## Table of change in volume per atom and distance to the site's neighbours for point defects in crystals that contain tungsten

The table lists the change in volume per atom and distance to the site's neighbours of 12 point defects in crystals that contain tungsten, calculated with EAM in LAMMPS 22 Jul 2025.

\begin{tabular}{lrrrr}
\hline
crystal & crystal structure & defect & change in volume (\%) & mean distance to neighbours (Å) \\
\hline
Ta5W4Mo & P4/mmm & Zr-doped, cell of 40 atoms & 0.48 & 2.83 \\
TaCo6W & P-6m2 & 16.7\% Ni & 0.82 & 2.59 \\
Ti2W5 & Fmmm & 12.5\% Zr & 0.57 & 2.81 \\
Ta3WMo3 & R3m & Ti-doped, −2.25\% biaxial strain in the (0001) plane, cell of 28 atoms & -0.06 & 2.94 \\
TiW7 & Cmmm & 7.14\% Ta & 0.72 & 2.75 \\
W3Mo & Cmmm & 4.17\% Zr & 0.76 & 2.77 \\
WMo7 & Im-3m & Au-doped, cell of 32 atoms & 0.41 & 2.74 \\
TaAl5CuW & P4/mmm & Ag-doped, cell of 32 atoms & 2.32 & 2.91 \\
WMo3 & Immm & 16.7\% Ta & 1.51 & 2.74 \\
WMo5 & P2/m & 16.7\% Ta & 0.22 & 2.74 \\
W2Mo & I4/mmm & Ta-doped, cell of 27 atoms & 0.35 & 2.75 \\
W3Mo4 & R3m & Ta-doped, cell of 28 atoms & 0.30 & 2.74 \\
\hline
\end{tabular}

The distance to the site's neighbours and the change in volume per atom do not appear to be related in any consistent way here.